Below are 14 films with (100) faces. For each one, SevenNet 0.13.0 calculations at the SevenNet-l3i5 level give the mean nearest-neighbour distance and surface energy shown.

<table>
<tr><th>crystal</th><th>crystal structure</th><th>film</th><th>mean nearest-neighbour distance (Å)</th><th>surface energy (J/m²)</th></tr>
<tr><td>CdSO4(100)</td><td>Pmn2_1</td><td>13.1 Å</td><td>1.62</td><td>0.32</td></tr>
<tr><td>RuO2(100)</td><td>rutile</td><td>4.5 Å</td><td>1.90</td><td>1.28</td></tr>
<tr><td>HfO2(100)</td><td>P4_2/nmc</td><td>3.5 Å</td><td>2.00</td><td>0.86</td></tr>
<tr><td>TaVN2(100)</td><td>Imm2</td><td>4.3 Å</td><td>2.00</td><td>2.65</td></tr>
<tr><td>Sc5InN6(100)</td><td>C2/m</td><td>9.6 Å</td><td>2.16</td><td>2.43</td></tr>
<tr><td>HfCoNiSi2(100)</td><td>I-4m2</td><td>5.5 Å</td><td>2.33</td><td>1.93</td></tr>
<tr><td>Zn2CdS3(100)</td><td>Cmc2_1</td><td>11.9 Å</td><td>2.35</td><td>0.35</td></tr>
<tr><td>NiSi2(100)</td><td>I4/mcm</td><td>5.5 Å</td><td>2.37</td><td>1.19</td></tr>
<tr><td>FeSbAs(100)</td><td>Pmn2_1</td><td>4.6 Å</td><td>2.38</td><td>0.88</td></tr>
<tr><td>BaNiCuAs2(100)</td><td>I-4m2</td><td>4.2 Å</td><td>2.45</td><td>0.53</td></tr>
<tr><td>AlGa2SbAs2(100)</td><td>Pmn2_1</td><td>8.2 Å</td><td>2.49</td><td>0.52</td></tr>
<tr><td>TiNbSi3Ge(100)</td><td>C2</td><td>6.3 Å</td><td>2.59</td><td>1.68</td></tr>
<tr><td>BaPtSi3(100)</td><td>I4mm</td><td>6.6 Å</td><td>2.64</td><td>0.64</td></tr>
<tr><td>Ca3Al2GaSb(100)</td><td>Imm2</td><td>4.3 Å</td><td>2.89</td><td>0.60</td></tr>
</table>

- In this table the surface energy does not follow the mean nearest-neighbour distance in any clear way.
- TiNbSi3Ge(100) (2.59 Å) and BaPtSi3(100) (2.64 Å) hardly differ in mean nearest-neighbour distance. Their surface energy values, 1.68 J/m² and 0.64 J/m², differ clearly.
- The surface energy ranges from 0.32 J/m² for CdSO4(100) up to 2.65 J/m² for TaVN2(100).